## The band gap, lattice parameter c and volume per atom of crystals with the wurtzite structure

For 9 crystals with the wurtzite structure, the band gap, lattice parameter c and volume per atom were calculated with HSE06, using the unnamed code. The results are collected in the table that follows. The mean atomic mass is included for reference. It depends only on the formula and not on any calculation.

| crystal | band gap (eV) | c (Å) | mean atomic mass (u) | volume per atom (Å³) |
|---|---|---|---|---|
| BN | 6.52 | 4.19 | 12.4 | 5.83 |
| BP | 1.67 | 5.28 | 20.9 | 11.57 |
| MgO | 5.17 | 5.05 | 20.2 | 11.79 |
| ZnO | 2.51 | 5.22 | 40.7 | 11.94 |
| CdO | 1.10 | 5.70 | 64.2 | 16.31 |
| ZnS | 3.35 | 6.28 | 48.7 | 19.98 |
| MgS | 4.53 | 6.45 | 28.2 | 22.69 |
| InP | 1.44 | 6.83 | 72.9 | 25.69 |
| CdTe | 1.54 | 7.60 | 120.0 | 35.37 |

Crystals with a higher mean atomic mass tend, on the whole, to have a smaller band gap. The trend fails for ZnS against BP: ZnS leads in mean atomic mass (48.7 u against 20.9 u), but its band gap is larger (3.35 eV against 1.67 eV). The comparison of CdTe with CdO yields a further exception. Here CdTe shows the higher mean atomic mass, 120.0 u against 64.2 u for CdO, and still its band gap is larger, namely 1.54 eV rather than 1.10 eV. Among these crystals, BN has the largest band gap, at 6.52 eV, and CdO the smallest, at 1.10 eV.